The net spin moment per atom and band gap on the k-point mesh of 18 crystals that contain lithium were obtained from r2SCAN calculations performed with VASP and are collected in the table. The crystal structures had been relaxed beforehand with PBE+U. A gap below 0.1 eV counts as zero. The column for the mean atomic mass is given by the formula and does not depend on the calculations.

```
crystal     structure  net moment per atom (μB)  gap on the k-point mesh (eV)  mean atomic mass (u)
LiFeAg2F6      P2_1/c                     0.500                           1.8                 39.25
LiCo2SbO4      P4/nmm                     0.001                           0.9                 38.82
Sr2LiCo3O6       Fmmm                     0.048                           0.0                 37.91
Li2Ni3ReO8       R-3m                     0.357                           0.0                 36.01
Li2Fe2TeO6       C2/m                     0.000                           0.0                 31.74
Rb2Li3FeO4       Ibam                     0.500                           1.9                 31.16
BaLiMn2F11     I4/mcm                     0.400                           2.7                 30.87
LiMn11O17         R3m                     1.517                           0.0                 30.46
RbLiMnF6         Imma                     0.333                           0.0                 29.04
LiCrCu2F7        C2/c                     0.364                           0.0                 29.00
LiV3Mn2O8        C2/m                     1.000                           0.2                 28.40
Li2CrCdF7        Ima2                     0.273                           2.9                 28.30
LiFe3O2F6      P2_1/c                     0.000                           1.6                 26.71
K2LiFe3F12       C2/m                     0.278                           1.8                 26.70
Li3TiCr3O8       C2/m                     0.200                           2.0                 23.51
Li4AlNi3O8       R-3m                     0.188                           0.0                 22.43
Na4Li2NiO4     P2_1/m                     0.182                           1.4                 20.78
Li6VCuF12         R-3                     0.051                           0.0                 19.21
```

The mean net spin moment per atom is 0.812 μB for the 4 crystals that contain manganese and 0.210 μB for those that do not. From the values obtained, no clear connection between the net spin moment per atom and the mean atomic mass is found.